# Calculated band gap and effective hole mass of crystals of four elements

Below are 13 crystals of four elements with their band gap and effective hole mass. The values come from calculations with PBEsol+U, run in SIESTA. The structures were relaxed with PBE before these calculations. Unlike the other values, the mean atomic mass follows directly from the formula.

| crystal | band gap (eV) | hole mass (mₑ) | mean atomic mass (u) |
|---|---|---|---|
| Ti2SnPb3O9 (P4mm) | 0.96 | 0.70 | 65.3 |
| Ti2CdGeO6 (R3) | 1.49 | 2.80 | 37.7 |
| Ti2ZnGeO6 (R3) | 1.75 | 3.78 | 33.0 |
| SrTi2PbO6 (Cmcm) | 1.88 | 0.57 | 48.7 |
| ZrHfGeO6 (P3m1) | 1.92 | 0.96 | 48.7 |
| TiTaAlO6 (P4_2nm) | 2.19 | 1.77 | 39.1 |
| Li2WSnO6 (R3) | 2.48 | 3.17 | 41.2 |
| ScTiTaO6 (P4_2nm) | 2.53 | 2.08 | 41.1 |
| KTi2BiO6 (C2/m) | 2.70 | 0.71 | 44.0 |
| KZr2BiO6 (C2/m) | 2.97 | 0.69 | 52.7 |
| KHf2BiO6 (C2/m) | 3.02 | 0.69 | 70.1 |
| Li2ZrWO6 (R3) | 3.03 | 2.21 | 38.5 |
| Li8SiGeO8 (Amm2) | 4.32 | 2.89 | 15.8 |

Of these crystals, Ti2ZnGeO6 has the largest effective hole mass, at 3.78 mₑ. SrTi2PbO6 has the smallest effective hole mass, at 0.57 mₑ. Where the effective hole mass is larger, the mean atomic mass is mostly lower. Li2WSnO6 and Li2ZrWO6 go against this. The effective hole mass of Li2WSnO6 is larger, 3.17 mₑ against 2.21 mₑ. Yet its mean atomic mass is higher, 41.2 u against 38.5 u. Ti2SnPb3O9 against SrTi2PbO6 is a further exception. For Ti2SnPb3O9 the effective hole mass is 0.70 mₑ, for SrTi2PbO6 it is 0.57 mₑ, so Ti2SnPb3O9 has the larger effective hole mass. The mean atomic mass of Ti2SnPb3O9 is 65.3 u, which is higher than 48.7 u. Of these crystals, 3 contain potassium. Their mean effective hole mass is 0.70 mₑ, against 2.09 mₑ for the others.